All elastic constant C44 and lattice parameter a values in the following table come from LDA calculations in VASP 6.6.1. The table covers 9 crystals with the Heusler structure.

```
crystal	C44 (GPa)	a (Å)
LiCo2Si	146.6	5.3589
MnCo2Si	162.7	5.5129
TiZnNi2	106.3	5.7301
AlCo2Mo	119.4	5.7626
TiAlNi2	107.5	5.7741
Al2CuIr	111.7	5.9298
HfInCu2	85.3	6.2476
ScInCu2	83.9	6.2483
Li2AgSn	51.7	6.3060
```

In most cases, the crystals whose lattice parameter a is larger are those whose elastic constant C44 is lower. Among the exceptions I count Al2CuIr and TiZnNi2. Here the crystal with the larger lattice parameter a, Al2CuIr (5.9298 Å against 5.7301 Å), has the higher elastic constant C44 (111.7 GPa against 106.3 GPa). The lattice parameter a ranges from 5.3589 Å for LiCo2Si up to 6.3060 Å for Li2AgSn.